# Computed distance to the site's neighbours, change in volume per atom and maximum gap near the Fermi level for point defects in crystals that contain sulfur

Using CP2K at the optB88-vdW level, I obtained the distance to the site's neighbours, change in volume per atom and maximum gap near the Fermi level for 10 point defects in crystals that contain sulfur, as tabulated below.

```
crystal    crystal structure                      defect  mean distance to neighbours (Å)  change in volume (%)  max. gap near the Fermi level (eV)
K2SnAs2S6                P-3  Cd-doped, cell of 33 atoms                             2.59                  0.27                               1.084
BaAu2SnS4             C222_1  In-doped, cell of 32 atoms                             2.53                 -1.43                               0.705
MoS2                P6_3/mmc                    6.25% Cl                             2.55                  0.09                               0.553
Mo2SeS3                 P3m1  Cl-doped, cell of 24 atoms                             2.54                 -1.03                               0.550
WMoS4                   Pmmn                      25% Al                             2.42                  0.82                               0.541
Se5S                      P1                       4% Sb                             2.69                  0.25                               0.527
SnPbTeS                  R3m   I-doped, cell of 28 atoms                             3.43                  0.93                               0.518
Pb2SeS                  R-3m  Sb-doped, cell of 28 atoms                             3.15                  0.31                               0.440
Cd6Se5S                   Cm                      10% Cl                             2.82                  1.50                               0.426
CdPbTeS                  R3m  Bi-doped, cell of 28 atoms                             3.09                  0.28                               0.358
```

Across the table, the maximum gap near the Fermi level and the distance to the site's neighbours broadly move in opposite directions. An exception is found for Cd-doped K2SnAs2S6 and WMoS4 with 25% Al: the maximum gap near the Fermi level of Cd-doped K2SnAs2S6 is larger (1.084 eV against 0.541 eV), yet its distance to the site's neighbours is larger (2.59 Å against 2.42 Å). The mean maximum gap near the Fermi level is 0.769 eV for the 3 crystals that contain tin and 0.485 eV for those that do not.